## Calculated formation energy, mean nearest-neighbour distance and density of crystals of space group Amm2

We calculated the formation energy, mean nearest-neighbour distance and density of 12 crystals of space group Amm2 using PET-OMat-S as implemented in UPET 0.3.1. The table below collects the values. Unlike the other columns, the mean atomic mass required no calculation beyond the formula.

| crystal | formation energy (eV/atom) | mean atomic mass (u) | mean nearest-neighbour distance (Å) | density (g/cm³) |
|---|---|---|---|---|
| V2AsP | -0.6348 | 51.9 | 2.41 | 6.0 |
| Si3SnC4 | 0.1038 | 31.4 | 1.93 | 4.4 |
| Zr3Hf2TiC2N4 | -1.5203 | 63.2 | 2.25 | 8.8 |
| Al2Sb2AsP3 | 0.0034 | 58.2 | 2.46 | 3.8 |
| Fe4CoNi2Pd | 0.0194 | 63.3 | 2.51 | 8.8 |
| CoPd3Ge2 | -0.1275 | 87.2 | 2.52 | 9.6 |
| VWSi2Ge2 | -0.1693 | 72.7 | 2.62 | 8.5 |
| Mg7HgTe2Se6 | -1.0142 | 68.7 | 2.63 | 3.9 |
| TaReMoP3 | -0.5908 | 92.7 | 2.47 | 10.4 |
| Ta2Cu5Rh | 0.0231 | 97.8 | 2.58 | 11.8 |
| ZrMoH | -0.0746 | 62.7 | 2.03 | 7.7 |
| HfNbSi4 | -0.4826 | 64.0 | 2.55 | 6.8 |

The mean atomic mass and the mean nearest-neighbour distance tended to go up together in this table. The tendency did not hold for TaReMoP3 and Mg7HgTe2Se6. Although TaReMoP3 had the higher mean atomic mass, 92.7 u against 68.7 u, its mean nearest-neighbour distance was smaller (2.47 Å against 2.63 Å). The expected order also failed to hold for Zr3Hf2TiC2N4 and Al2Sb2AsP3. It was Zr3Hf2TiC2N4 that had the higher mean atomic mass, 63.2 u against 58.2 u, but the mean nearest-neighbour distance of Zr3Hf2TiC2N4 was smaller, 2.25 Å against 2.46 Å for Al2Sb2AsP3. The mean nearest-neighbour distance ranged from 1.93 Å for Si3SnC4 to 2.63 Å for Mg7HgTe2Se6.